Single layers and their electron affinity, mean nearest-neighbour distance and net spin moment per atom

The table below lists 12 single layers with their electron affinity, mean nearest-neighbour distance and net spin moment per atom. All values were calculated with PBEsol in GPAW.

| crystal | electron affinity (eV) | mean nearest-neighbour distance (Å) | net moment per atom (μB) |
|---|---|---|---|
| CuF2 | 6.832 | 1.92 | 0.33 |
| NiRuF6 | 6.804 | 1.94 | 0.50 |
| CrBrO | 4.678 | 2.13 | 1.00 |
| AlCoP2S6 | 3.936 | 2.13 | 0.20 |
| CoNi2Cl6 | 5.914 | 2.36 | 0.78 |
| CrBr3 | 4.561 | 2.48 | 0.75 |
| MnCl2 | 4.593 | 2.52 | 1.67 |
| ZnCo3Br8 | 5.736 | 2.55 | 0.75 |
| Zn3NiBr8 | 5.326 | 2.55 | 0.17 |
| CrGeTe3 | 4.689 | 2.58 | 0.60 |
| CrI3 | 4.369 | 2.69 | 0.75 |
| CrSnTe3 | 4.678 | 2.73 | 0.60 |

We do not see any clear link between electron affinity and net spin moment per atom for these crystals.